The values in the table were obtained from r2SCAN calculations in VASP and cover the density and band gap of 10 crystals that contain oxygen.

| crystal | density (g/cm³) | band gap (eV) |
|---|---|---|
| SiCO4 (P-3m1) | 2.110 | 2.292 |
| Cs2AgAuO2 (Amm2) | 5.506 | 1.671 |
| Li2HfTeO6 (R3) | 6.573 | 3.970 |
| SrHf2SnO6 (P4/mmm) | 7.918 | 3.475 |
| MgSnO3 (R-3) | 5.623 | 3.505 |
| BaCaTa2O6 (P4/mmm) | 7.960 | 0.000 |
| Tl3SeO4F (I4/mcm) | 7.639 | 3.334 |
| Ba2ScTaO6 (Fm-3m) | 7.015 | 3.557 |
| YNbO4 (P2_1/c) | 5.187 | 2.576 |
| WGeO4 (Pnna) | 6.736 | 1.424 |

In this table, the density and the band gap showed no clear relation.